In this exercise we look at 8 crystals of space group R32. For each one, the volume per atom and band gap were calculated with r2SCAN, using GPAW.

```
crystal,volume per atom (Å³),band gap (eV)
MgGeO3,9.63,3.8
Ta2MoN3,10.56,0.0
AlInO3,10.58,3.3
YAlO3,11.38,4.9
SrAl2B2O7,14.03,5.3
Au5Sn,18.58,0.0
SrAl2B2S7,26.84,2.8
SrAl2B2Se7,31.34,2.3
```

Comparing volume per atom with band gap, we find no clear relation between the two in this table.